The maximum gap near the Fermi level, change in volume per atom and distance to the site's neighbours of point defects in crystals that contain selenium

We calculated the maximum gap near the Fermi level, change in volume per atom and distance to the site's neighbours for 9 point defects in crystals that contain selenium with PBEsol+D3 in SIESTA, and the results are listed below.

| crystal | crystal structure | defect | max. gap near the Fermi level (eV) | change in volume (%) | mean distance to neighbours (Å) |
|---|---|---|---|---|---|
| Cd2TeSe | R3m | Zn-doped, cell of 28 atoms | 0.4 | −1.315 | 2.571 |
| Bi2SeO2 | I4/mmm | 10% Ga | 0.5 | −1.259 | 1.929 |
| Mg3Se2S | P-3m1 | 8.33% Al | 0.9 | −0.178 | 2.665 |
| Zn2Hg2SeS3 | P3m1 | Sb-doped, cell of 32 atoms | 0.2 | −0.002 | 2.562 |
| Zn3Cd5Se4S4 | Cm | 10% Ga | 0.7 | 0.034 | 2.402 |
| GaIn3Se2S2 | Pm | 25% Br | 0.5 | 0.559 | 2.851 |
| ZnCd3Se2S2 | R3m | 12.5% Cl | 0.8 | 1.761 | 2.672 |
| MgCdSe2 | P6_3mc | 6.25% Br | 1.3 | 2.228 | 2.804 |
| MgCdSeS | R3m | 25% Br | 1.6 | 3.905 | 2.778 |

There is a tendency here: a larger change in volume per atom usually goes along with a larger distance to the site's neighbours. Zn3Cd5Se4S4 with 10% Ga and Zn-doped Cd2TeSe go against this. With 0.034 %, Zn3Cd5Se4S4 with 10% Ga has the larger change in volume per atom (for Zn-doped Cd2TeSe it is −1.315 %), but the distance to the site's neighbours of Zn3Cd5Se4S4 with 10% Ga, 2.402 Å, is smaller than that of Zn-doped Cd2TeSe, 2.571 Å.